Tabulated band gap and maximum atomic spin moment for crystals of four elements

Collected below are the band gap and maximum atomic spin moment of 9 crystals of four elements, obtained from r2SCANh calculations carried out with the unnamed code. For the structures themselves, a prior relaxation with PBE was used. As for the mean atomic mass, it follows from the formula alone and is not a product of the calculations.

```
crystal             mean atomic mass (u)  band gap (eV)  max. spin moment of an atom (μB)
ZnCdCu2F8 (I422)                    38.1           3.87                             0.804
ZnCdCu2F8 (Cccm)                    38.1           3.77                             0.807
ZnCdCu2F8 (Cmme)                    38.1           3.72                             0.807
La2NiSnO6 (P2_1/c)                  55.1           3.95                             1.712
La2GaFeO6 (R-3)                     49.9           2.88                             4.013
La2AlFeO6 (R-3)                     45.7           3.15                             4.020
La2FeBiO6 (R-3)                     63.9           2.00                             4.032
La2ScFeO6 (R-3)                     47.5           2.94                             4.034
V2MnFeO7 (C2)                       29.5           0.54                             4.045
```

The table shows a general tendency for the band gap to decrease with increasing maximum atomic spin moment, even if individual crystals depart from it. Counter to this trend, the maximum atomic spin moment of La2NiSnO6 (1.712 μB) is larger than that of ZnCdCu2F8 (Cccm) (0.807 μB), and yet the band gap of La2NiSnO6 (3.95 eV) is larger than that of ZnCdCu2F8 (Cccm) (3.77 eV). The crystals La2FeBiO6 and V2MnFeO7 have nearly the same maximum atomic spin moment (4.032 μB and 4.045 μB), yet they differ clearly in band gap, with 2.00 eV and 0.54 eV. The maximum atomic spin moment ranges from 0.804 μB for ZnCdCu2F8 (I422) to 4.045 μB for V2MnFeO7. A mean maximum atomic spin moment of 4.029 μB holds for the 5 crystals that contain iron, and one of 1.032 μB for all other entries. Not all of these crystals need exist outside of calculation. Results of this kind leave open whether they can be made.